Computed minimum optical phonon frequency, elastic constant C33, mean nearest-neighbour distance and bulk modulus for a set of crystals that contain magnesium

The following table holds the minimum optical phonon frequency, elastic constant C33, mean nearest-neighbour distance and bulk modulus of 8 crystals that contain magnesium. The values come from calculations in LAMMPS with rigid-ion Morse.

| crystal | structure | min. optical phonon at Γ (cm⁻¹) | C33 (GPa) | mean nearest-neighbour distance (Å) | bulk modulus (GPa) |
|---|---|---|---|---|---|
| CaMgFe4O8 | R3m | 147.82 | 283.11 | 1.96 | 174 |
| Mg2TiSnO6 | R3 | 190.28 | 241.29 | 1.98 | 156 |
| MgZn6O7 | R3m | 40.58 | 236.43 | 1.96 | 147 |
| MgZnO2 | R3m | 112.01 | 219.76 | 1.97 | 135 |
| MgCoO2 | R3m | 72.06 | 199.37 | 1.98 | 120 |
| Mg4SiGeO8 | I-4 | 115.85 | 167.07 | 1.75 | 113 |
| Mg2GeO4 | I-42d | 116.64 | 160.77 | 1.80 | 104 |
| MgCo7O8 | P3m1 | 43.75 | 131.86 | 1.98 | 117 |

In most cases, a higher bulk modulus goes with a higher elastic constant C33. MgCo7O8 and Mg4SiGeO8 depart from this tendency. The bulk modulus of MgCo7O8 is higher (117 GPa against 113 GPa), but its elastic constant C33 is lower (131.86 GPa against 167.07 GPa).